**A table of band gap, mean nearest-neighbour distance, formation energy and shear modulus for crystals that contain germanium**

This table covers 6 crystals that contain germanium. The band gap, mean nearest-neighbour distance, formation energy and shear modulus shown for each were computed with WC, and the runs were done in GPAW 26.7.0.

\begin{tabular}{lrrrrr}
\hline
crystal & structure & band gap (eV) & mean nearest-neighbour distance (Å) & formation energy (eV/atom) & shear modulus (GPa) \\
\hline
HfNiGe & half-Heusler & 0.60 & 2.5130 & -0.796 & 89 \\
BaGe2PbO6 & Fm-3m & 0.00 & 2.1033 & -1.798 & 118 \\
Si3Ge2C3 & Fmm2 & 0.43 & 1.9882 & 0.294 & 116 \\
SiGe & zinc blende & 0.47 & 2.4057 & 0.026 & 56 \\
SrGe2PbO6 & Fm-3m & 0.00 & 2.0741 & -1.856 & 123 \\
GeSn & zinc blende & 0.00 & 2.6472 & 0.025 & 31 \\
\hline
\end{tabular}

In this table, SrGe2PbO6 has the highest shear modulus, at 123 GPa, and GeSn the lowest, at 31 GPa. As a rule, the mean nearest-neighbour distance is smaller where the shear modulus is higher, with some exceptions. The trend does not hold for HfNiGe and SiGe. With 89 GPa against 56 GPa, HfNiGe has the higher shear modulus, and still its mean nearest-neighbour distance, at 2.5130 Å, is larger than that of SiGe, at 2.4057 Å.

Keep in mind that WC usually gives band gaps below the measured ones.